## Crystals of space group Pnma: calculated bulk modulus, shear modulus and minimum optical phonon frequency

For 10 crystals of space group Pnma, the bulk modulus, shear modulus and minimum optical phonon frequency were calculated with MACE-MPA-0 using MACE 0.3.16, and the results are collected in the table.

```
crystal  bulk modulus (GPa)  shear modulus (GPa)  min. optical phonon at Γ (cm⁻¹)
LiMgP                 57.33                33.17                              107
Co2NiB               231.98                93.01                              118
Nb3C2                249.38                93.49                               72
CuBiTe2               37.62                12.93                               18
MnCo2B               179.19                97.98                              112
V3C2                 319.93               128.97                              113
CsBaBr3               12.23                 5.36                               16
HfWC                 220.56                74.55                               48
MgAgP                 77.06                18.02                               25
BaGaBO4               97.82                40.82                             −118
```

- Across the table, the bulk modulus was generally higher for crystals whose shear modulus was higher.
- MnCo2B did not follow this tendency. Its shear modulus was higher than that of Co2NiB (97.98 GPa against 93.01 GPa), yet its bulk modulus was lower, at 179.19 GPa against 231.98 GPa.
- In this set, the shear modulus was highest for V3C2, with 128.97 GPa, and lowest for CsBaBr3, with 5.36 GPa.
- The 3 crystals that contain carbon had a mean shear modulus of 99.00 GPa, against 43.04 GPa for the remaining crystals.

A negative number in the phonon table denoted an imaginary frequency. We read each such case as a sign that the structure was unstable in this form.